### On the lattice parameter a, elastic constant C33, longitudinal speed of sound and elastic constant C44 of crystals of space group P4mm that contain palladium

The following table holds calculated lattice parameter a, elastic constant C33, longitudinal speed of sound and elastic constant C44 for 12 crystals of space group P4mm that contain palladium. The calculations used EAM and were run in LAMMPS. Calculations of this kind do not show whether all of these crystals can be made, and some of them exist only on paper.

| crystal | a (Å) | C33 (GPa) | longitudinal speed of sound (km/s) | C44 (GPa) |
|---|---|---|---|---|
| Fe2Pd3Pt3 | 3.81 | 287 | 4.622 | 95.67 |
| Co3Pd3Pt2 | 3.80 | 254 | 4.767 | 92.78 |
| Ni3PdPt4 | 3.81 | 246 | 4.291 | 90.24 |
| CoNiPdPt | 2.67 | 226 | 4.524 | 90.31 |
| CoNi4Pd2Pt | 3.69 | 219 | 4.764 | 91.66 |
| TiPdPt2 | 2.79 | 208 | 4.130 | 59.56 |
| Ni2PdPt | 2.66 | 206 | 4.427 | 88.88 |
| FeNi4Pd2Pt | 3.72 | 199 | 4.609 | 93.72 |
| Fe2Co3Pd3 | 3.79 | 195 | 5.045 | 95.43 |
| FeCo2Pd | 2.67 | 180 | 5.045 | 98.53 |
| FeNi3Pd2 | 2.66 | 179 | 4.716 | 87.16 |
| Co2Cu4PdPt | 2.63 | 164 | 4.185 | 76.91 |

In most cases, where the elastic constant C33 is higher, the lattice parameter a is larger too. CoNiPdPt and Fe2Co3Pd3 depart from this pattern. The elastic constant C33 is higher for CoNiPdPt (226 GPa) than for Fe2Co3Pd3 (195 GPa), yet the lattice parameter a of CoNiPdPt, at 2.67 Å, is smaller than the 3.79 Å found for Fe2Co3Pd3.